The 11 crystals that contain calcium in the following table were each treated with PBE in the unnamed plane-wave code, and the table shows the calculated Poisson's ratio, formation energy and longitudinal speed of sound.

| crystal | structure | Poisson's ratio | formation energy (eV/atom) | longitudinal speed of sound (km/s) |
|---|---|---|---|---|
| BaCa5 | C2/m | 0.29 | 0.024 | 3.462 |
| SrCa2 | C2/c | 0.30 | 0.014 | 3.475 |
| SrCa5 | C2/m | 0.30 | 0.010 | 3.800 |
| CaMgGe | half-Heusler | 0.22 | -0.498 | 5.213 |
| Ca2Mg4As3N | Cm | 0.24 | -0.799 | 5.237 |
| CaMnS2 | I4_1/amd | 0.27 | -1.310 | 5.885 |
| CaAlGa3O7 | P1 | 0.34 | -2.312 | 6.283 |
| CaZr2PbO6 | Cmmm | 0.27 | -2.827 | 6.427 |
| CaZrSi2 | Amm2 | 0.21 | -0.576 | 6.606 |
| Ca2Mg4AsN3 | Cm | 0.26 | -0.683 | 6.636 |
| SrCaNb2O6 | P4/mmm | 0.32 | -2.773 | 7.301 |

The highest formation energy here is that of BaCa5, 0.024 eV/atom, and the lowest is found for CaZr2PbO6, -2.827 eV/atom. There is a general tendency for the formation energy to fall as the longitudinal speed of sound rises: a higher longitudinal speed of sound mostly goes with a lower formation energy. The trend does not hold everywhere. Compare CaZrSi2 and CaMnS2, with a longitudinal speed of sound of 6.606 km/s and 5.885 km/s respectively. Although CaZrSi2 has the higher longitudinal speed of sound, its formation energy of -0.576 eV/atom is higher than the -1.310 eV/atom found for CaMnS2.